## Calculated work function and density of states near the Fermi level of films that contain molybdenum

All values below come from HISS calculations in the unnamed plane-wave code and give the work function and density of states near the Fermi level of 7 films that contain molybdenum. All structures were relaxed with r2SCAN before these calculations.

```
crystal         crystal structure    film  work function (eV)  DOS within 0.2 eV of the Fermi level (states/eV per atom)
Mo2C(10-10)                 P-31m  18.0 Å               4.580                                                      0.518
WMo8(101)                  I4/mmm   8.9 Å               3.866                                                      0.506
Ta3WMo2(101)               P4/mmm   9.1 Å               3.760                                                      0.609
TiMo8(100)                 I4/mmm   9.4 Å               4.030                                                      0.491
TaMoO4(100)                  Cmmm  13.9 Å               4.221                                                      0.325
Al3Ru4Mo(100)              I4/mmm   8.5 Å               4.814                                                      0.363
BaMo3Se3(0001)             P6_3/m  11.2 Å               3.057                                                      0.269
```

The work function is largest for Al3Ru4Mo(100), at 4.814 eV, and smallest for BaMo3Se3(0001), at 3.057 eV. Sorted by work function, the crystals show no clear pattern in density of states near the Fermi level.